## Calculated density and mean nearest-neighbour distance of crystals of space group Cmcm that contain oxygen

For 11 crystals of space group Cmcm that contain oxygen we calculated the density and mean nearest-neighbour distance with MACE-MPA-0, running MACE 0.3.16, and the results are summarised below. The mean atomic mass is not a calculated result but follows from the formula.

| crystal | density (g/cm³) | mean nearest-neighbour distance (Å) | mean atomic mass (u) |
|---|---|---|---|
| CrHO2 | 4.063 | 1.6138 | 21.3 |
| MgTi2O4 | 4.325 | 2.0495 | 26.3 |
| TiFe2O5 | 4.166 | 1.9396 | 29.9 |
| LiTaO3 | 5.300 | 1.9308 | 47.2 |
| K2PbO3 | 4.681 | 2.2912 | 55.6 |
| CaPtO3 | 7.975 | 2.1053 | 56.6 |
| LaGdCuO4 | 7.270 | 2.1692 | 60.5 |
| MgBi2O5 | 6.693 | 2.1624 | 65.3 |
| Lu3NbO7 | 8.659 | 2.0818 | 66.3 |
| Rb2PbO3 | 5.534 | 2.3607 | 71.0 |
| ScBiSeO2 | 6.982 | 2.3512 | 73.0 |

Rb2PbO3 has the largest mean nearest-neighbour distance in the table (2.3607 Å), and CrHO2 the smallest mean nearest-neighbour distance (1.6138 Å). On the whole, the mean nearest-neighbour distance is larger where the mean atomic mass is higher. Not every pair fits. Lu3NbO7 has a mean atomic mass of 66.3 u and K2PbO3 one of 55.6 u, yet the mean nearest-neighbour distance of Lu3NbO7 (2.0818 Å) is smaller than that of K2PbO3 (2.2912 Å).